For 12 crystals of four elements, the bulk modulus, elastic constant C33 and mean nearest-neighbour distance were computed with PET-MAD-S 1.6 using UPET 0.3.1, and the results are given in the table.

| crystal | structure | bulk modulus (GPa) | C33 (GPa) | mean nearest-neighbour distance (Å) |
|---|---|---|---|---|
| Cs2Rb2PBr | R-3m | 9 | 9.5 | 3.48 |
| Ca4Li2CdAg | R-3m | 27 | 54.5 | 3.26 |
| Cd4Hg2Te3Se3 | P3m1 | 42 | 72.2 | 2.72 |
| Cd4TeSe2S | P3m1 | 47 | 75.9 | 2.64 |
| Ga4InSb3As2 | R3m | 52 | 110.1 | 2.58 |
| Ga4SbAs2P | P3m1 | 63 | 145.2 | 2.45 |
| Li4CuAgP2 | R3m | 64 | 161.4 | 2.51 |
| Li2VSbO6 | R-3 | 163 | 300.5 | 1.89 |
| Ta2Nb2WC5 | R-3m | 255 | 378.5 | 2.22 |
| NbMoCN | R3m | 275 | 396.4 | 2.16 |
| TaWSi2Ge2 | P4mm | 167 | 400.7 | 2.66 |
| ZrHf2C2N | P3m1 | 227 | 415.1 | 2.29 |

In most cases, a crystal with a higher bulk modulus than another also has the higher elastic constant C33 of the two. The tendency does not hold for Ta2Nb2WC5 and TaWSi2Ge2: Ta2Nb2WC5 has the higher bulk modulus of the two, 255 GPa against 167 GPa, but its elastic constant C33, 378.5 GPa, is lower than that of TaWSi2Ge2, 400.7 GPa. Values of the bulk modulus extend from 275 GPa in the case of NbMoCN to 9 GPa in the case of Cs2Rb2PBr. Separating the 3 crystals that contain carbon from the rest gives mean bulk modulus values of 252 GPa and 70 GPa respectively.